## Calculated outward shift of the neighbours, maximum shift of a host atom and defect formation energy of aluminium vacancies

Below are the outward shift of the neighbours, maximum shift of a host atom and defect formation energy for 7 aluminium vacancies. I obtained every value from PBEsol calculations run in VASP 6.6.1.

| crystal | crystal structure | defect | mean outward shift of neighbours (Å) | max. shift of a host atom (Å) | defect formation energy (eV) |
|---|---|---|---|---|---|
| AlTlF4 | I4/mcm | Al vacancy, cell of 23 atoms | 0.176 | 1.133 | 13.494 |
| Al4GeO8 | C2/m | Al vacancy (4-fold site), cell of 25 atoms | 0.155 | 0.245 | 12.284 |
| Zn2Al3InO8 | Cm | Al vacancy (site 3 of 3), cell of 27 atoms | 0.147 | 0.324 | 11.488 |
| ZrHfAl4C5 | R3m | Al vacancy (site 2 of 4), cell of 32 atoms | 0.130 | 0.136 | 5.853 |
| TiAl3 | C2/m | Al vacancy (next to 12 Al), cell of 23 atoms | −0.034 | 0.137 | 0.745 |
| Al7Cu | C2/m | Al vacancy (site 4 of 4), cell of 31 atoms | −0.046 | 0.119 | 0.749 |
| AlBSb2 | R3m | Al vacancy, cell of 27 atoms | −0.348 | 0.443 | 0.366 |

I see a general tendency for a larger outward shift of the neighbours to go with a higher defect formation energy. I note an exception in the Al vacancy in TiAl3 compared with the Al vacancy in Al7Cu: its outward shift of the neighbours is larger (−0.034 Å versus −0.046 Å), while its defect formation energy is lower (0.745 eV versus 0.749 eV). Among these results, the Al vacancy in AlBSb2 has the smallest outward shift of the neighbours (−0.348 Å) and the Al vacancy in AlTlF4 the largest outward shift of the neighbours (0.176 Å).

For the defects, which are neutral, I give energies for atoms exchanged with the pure elements.